## Calculated formation energy, band gap and volume per atom of crystals of space group Pm that contain sulfur

For 15 crystals of space group Pm that contain sulfur, the formation energy, band gap and volume per atom were calculated with rVV10 in the unnamed code. The values are given below. Mean atomic masses are taken from the formulas, not from the calculations.

```
crystal      formation energy (eV/atom)  mean atomic mass (u)  band gap (eV)  volume per atom (Å³)
Au2C2SN2O                        0.0503                 61.75           1.55                 18.11
Pb4SO3                          -0.9475                113.61           1.32                 22.97
Bi4Se3S3                        -0.4253                116.90           1.05                 27.78
Al4Si4Te3S                      -0.3465                 52.93           0.91                 26.51
Bi4Te2Se3S                      -0.3097                136.01           0.58                 31.41
Y2Bi2Te3S3                      -1.0242                107.48           0.56                 30.87
Pb4Te2SeS                       -0.4706                149.38           0.54                 33.27
Al2Bi2Te3S3                     -0.4515                 95.09           0.41                 27.70
ZrTiSe2S4                       -1.1102                 53.16           0.34                 21.34
Re2W2Se7S                       -0.3033                110.41           0.00                 20.90
Bi2Sb2Te3S3                     -0.2560                114.05           0.00                 30.72
HgSnS2                          -0.3572                 95.86           0.00                 23.62
NbSO                            -1.7729                 46.99           0.00                 17.13
ZrTiSe5S                        -0.9428                 70.75           0.00                 23.08
NbWSe2S2                        -0.8223                 83.13           0.00                 20.78
```

Mean band gap: 0.96 eV for the 3 crystals that contain oxygen, 0.37 eV for all others. No clear relation between the band gap and the volume per atom is seen in this table.